Below are birefringence, electronic permittivity and mean nearest-neighbour distance for 9 crystals of four elements. The values come from r2SCAN+D3(BJ)-ATM calculations run in the unnamed code.

| crystal | structure | birefringence, extraordinary less ordinary index | electronic relative permittivity | mean nearest-neighbour distance (Å) |
|---|---|---|---|---|
| CaZnC2O6 | R-3 | -0.200 | 2.912 | 1.47 |
| K2BrClO6 | R3m | -0.130 | 2.581 | 1.84 |
| KLiNb2O6 | R3m | -0.118 | 4.673 | 1.98 |
| Ca2H3NO6 | P-62m | -0.106 | 2.846 | 1.31 |
| Sr2LaNbO6 | Fm-3m | 0.000 | 4.233 | 2.22 |
| Ca2ScTaO6 | Fm-3m | 0.000 | 4.303 | 2.14 |
| Sr2NbAlO6 | Fm-3m | 0.000 | 4.238 | 2.08 |
| Sr2NbInO6 | Fm-3m | 0.000 | 4.237 | 2.17 |
| BaSrZr2O6 | I-42m | 0.021 | 4.373 | 2.22 |

Mean nearest-neighbour distance and birefringence tend to rise together. A larger mean nearest-neighbour distance usually comes with a higher birefringence. K2BrClO6 and Ca2H3NO6 go against this. K2BrClO6 has the larger mean nearest-neighbour distance (1.84 Å against 1.31 Å), yet its birefringence is lower: -0.130 against -0.106. Such calculations leave open whether all of these crystals can be made. Some of them exist only on paper.